The table below lists the Young's modulus, mean nearest-neighbour distance and density of states near the Fermi level of 16 crystals that contain antimony, all calculated with r2SCAN in the unnamed plane-wave code.

```
crystal,structure,Young's modulus (GPa),mean nearest-neighbour distance (Å),DOS within 0.2 eV of the Fermi level (states/eV per atom)
LaSb,rock salt,82.1,3.28,0.071
GaBSb2,P3m1,114.4,2.41,0.073
AlIn3Sb3N,P3m1,39.8,2.54,0.142
ScSb,rock salt,103.0,2.94,0.146
LaAuSb2,P4/nmm,69.5,3.03,0.243
Li2PtSb,F-43m,88.5,2.73,0.291
MnPtSb,half-Heusler,96.5,2.69,0.301
Ir2Sb,antifluorite,192.2,2.61,0.312
LaPtSb,P-6m2,83.4,2.89,0.370
ThSb2,P4/nmm,90.3,3.19,0.372
Gd4BiSbN4,P4/mmm,49.3,2.54,0.435
ScAl2GaSb4,P4/mmm,50.6,2.87,0.457
InAuSb2,P-4m2,23.1,2.71,0.483
MnNi2Sb,Heusler,82.3,2.61,0.492
Mo2SbP,P-6m2,264.6,2.53,0.553
AlIn2Sb3,P-3m1,44.8,2.94,0.558
```

The Young's modulus does not follow the mean nearest-neighbour distance in any recognisable pattern across this set.